Crystals of space group R-3m that contain oxygen: density and maximum zone-centre phonon frequency without LO shift

Below are 11 crystals of space group R-3m that contain oxygen. For each one the table gives the density and maximum zone-centre phonon frequency without LO shift, as calculated with MACE-MPA-0 in MACE.

```
crystal     density (g/cm³)  max. phonon at Γ, no LO shift (cm⁻¹)
Ga3InCd2O8            6.433                                636.13
RbKCd2O3              3.107                                643.73
Zn2Cu3O5              6.748                                425.16
NbSiO4                5.495                                609.42
ZnCdCu8O10            7.046                                417.12
Mn5NiO8               4.774                                507.09
Sn4C3O                7.824                                363.39
NiAgO2                6.947                                494.67
YSb5O12               5.786                                758.75
Hf5CO4               13.616                                501.15
MgCu4O5               6.230                                464.47
```

On the whole, density and maximum zone-centre phonon frequency without LO shift pull in opposite directions here: where the density is higher, the maximum zone-centre phonon frequency without LO shift is usually lower. Exceptions exist. For Hf5CO4, the density is 13.616 g/cm³ and the maximum zone-centre phonon frequency without LO shift 501.15 cm⁻¹, for Zn2Cu3O5 they are 6.748 g/cm³ and 425.16 cm⁻¹, so the density of Hf5CO4 is higher while its maximum zone-centre phonon frequency without LO shift is higher.